## Computed maximum zone-centre phonon frequency without LO shift, Poisson's ratio and minimum direct gap, crystals that contain molybdenum

Calculations with rVV10 in the unnamed plane-wave code gave the maximum zone-centre phonon frequency without LO shift, Poisson's ratio and minimum direct gap of the 12 crystals that contain molybdenum in this table.

| crystal | max. phonon at Γ, no LO shift (cm⁻¹) | Poisson's ratio | minimum direct gap (eV) |
|---|---|---|---|
| MoS2 (P6_3/mmc) | 446 | 0.2428 | 1.6 |
| MoSe2 (R3m) | 327 | 0.2468 | 1.4 |
| MoSe2 (P6_3/mmc) | 331 | 0.2430 | 1.3 |
| MoTeSe (P6_3mc) | 302 | 0.2363 | 1.1 |
| WMoTeS3 (P2_1/m) | 408 | 0.2457 | 1.1 |
| W3MoO8 (P-6m2) | 697 | 0.2713 | 1.1 |
| W2MoO6 (P3m1) | 697 | 0.2660 | 1.1 |
| WMoTe4 (Cm) | 262 | 0.2407 | 1.0 |
| WMo3Te8 (Imm2) | 271 | 0.2250 | 0.9 |
| WMoTe4 (Pmmn) | 265 | 0.2213 | 0.8 |
| WMoTe4 (P-6m2) | 271 | 0.2210 | 0.8 |
| WMo3Te8 (Pmm2) | 272 | 0.2255 | 0.8 |

Of these, W3MoO8 has the highest Poisson's ratio (0.2713) and WMoTe4 (P-6m2) the lowest Poisson's ratio (0.2210). Where the Poisson's ratio is higher, the maximum zone-centre phonon frequency without LO shift tends to be higher as well. MoSe2 (R3m) and MoS2 go against it. Although the Poisson's ratio of MoSe2 (R3m) (0.2468) is higher than that of MoS2 (0.2428), its maximum zone-centre phonon frequency without LO shift (327 cm⁻¹) is lower than the 446 cm⁻¹ of MoS2. Another exception follows from WMoTe4 (Cm) and WMo3Te8 (Imm2). Although WMoTe4 (Cm) has a higher Poisson's ratio (0.2407, against 0.2250 for WMo3Te8 (Imm2)), its maximum zone-centre phonon frequency without LO shift is lower: 262 cm⁻¹ against 271 cm⁻¹. The 7 crystals that contain tellurium have a mean Poisson's ratio of 0.2308, the others one of 0.2540.